## Films with (11-20) faces: calculated band gap, electron affinity and ionisation energy

Calculations with VASP at the RPBE+D3 level yielded the band gap, electron affinity and ionisation energy reported below for 7 films with (11-20) faces. The crystal structures used in these calculations had previously been relaxed at the PBE level.

| crystal | crystal structure | film | band gap (eV) | electron affinity (eV) | ionisation energy (eV) |
|---|---|---|---|---|---|
| K4BeAsP(11-20) | R3m | 11.3 Å | 0.6 | 2.03 | 2.6 |
| CdHgTeS(11-20) | – | 8 Å, Te at the surface | 0.8 | 3.98 | 4.8 |
| AlInAsP(11-20) | R3m | 8.2 Å | 1.4 | 3.82 | 5.2 |
| CdTe(11-20) | wurtzite | 9.3 Å | 1.7 | 3.70 | 5.4 |
| Al3AsP2(11-20) | P3m1 | 5.9 Å | 0.4 | 5.00 | 5.4 |
| CdHgSeS(11-20) | – | 8 Å, Se at the surface | 1.1 | 4.35 | 5.5 |
| CdHgS2(11-20) | – | 8 Å, S at the surface | 1.2 | 4.50 | 5.7 |

The highest ionisation energy in the table is found for CdHgS2(11-20), at 5.7 eV, and the lowest for K4BeAsP(11-20), at 2.6 eV. Across the table, the ionisation energy generally follows the electron affinity: where the electron affinity is larger, the ionisation energy is usually higher too. For CdHgTeS(11-20) and CdTe(11-20) the tendency does not hold. With 3.98 eV, the electron affinity of CdHgTeS(11-20) is larger than the 3.70 eV of CdTe(11-20), yet its ionisation energy, 4.8 eV, is lower than 5.4 eV. For the 4 crystals that contain cadmium, the mean ionisation energy amounts to 5.3 eV, whereas the other crystals have a mean of 4.4 eV.